For 7 point defects in crystals that contain lithium we calculated the maximum atomic spin moment and gap between filled and empty levels with PBEsol, using CP2K 2026.2, and the results are collected in the following table. We took the crystal structures as relaxed beforehand with r2SCAN.

```
crystal   crystal structure                                      defect  max. spin moment of an atom (μB)  gap between filled and empty levels (eV)
LiO                P6_3/mmc  Li vacancy (site 2 of 2), cell of 31 atoms                              0.16                                      0.00
LiNbO3                  R3c                  Pb-doped, cell of 40 atoms                              0.19                                      0.00
LiGe2N3              Cmc2_1                  Sb-doped, cell of 36 atoms                              0.33                                      0.00
RbLiSe               P4/nmm                  Pt-doped, cell of 24 atoms                              0.50                                      0.00
KLiNb2O6                 C2                  Zr-doped, cell of 30 atoms                              0.50                                      0.93
LiBO2                P2_1/c                  Cl-doped, cell of 32 atoms                              0.59                                      1.15
LiH2N                   I-4                                       25% C                              0.98                                      1.19
```

On the whole, the gap between filled and empty levels goes up with the maximum atomic spin moment: where the maximum atomic spin moment is larger, the gap between filled and empty levels tends to be larger too.